For 7 crystals of space group P-3m1 that contain tin, mean nearest-neighbour distance and density were calculated with PET-OMAD-S, using UPET. The table gives the results. The formula alone gives the mean atomic mass. It is not an output of the calculations.

| crystal | mean atomic mass (u) | mean nearest-neighbour distance (Å) | density (g/cm³) |
|---|---|---|---|
| Li2SnN2 | 32.1 | 2.09 | 5.3 |
| SnSiO4 | 35.1 | 1.73 | 2.7 |
| ZnSn2S3 | 66.5 | 2.70 | 5.3 |
| ZnSn2Se3 | 90.0 | 2.82 | 6.4 |
| GeSn2 | 103.3 | 2.66 | 5.6 |
| ZnSn2Te3 | 114.3 | 3.00 | 6.8 |
| GeSn3Sb4 | 114.5 | 2.99 | 7.0 |

The table shows a tendency: a higher density goes mostly with a larger mean nearest-neighbour distance. GeSn2 and ZnSn2S3 go against this. GeSn2 has the higher density (5.6 g/cm³ against 5.3 g/cm³), yet its mean nearest-neighbour distance is smaller: 2.66 Å against 2.70 Å. Of all entries, ZnSn2Te3 shows the largest mean nearest-neighbour distance (3.00 Å) and SnSiO4 the smallest (1.73 Å).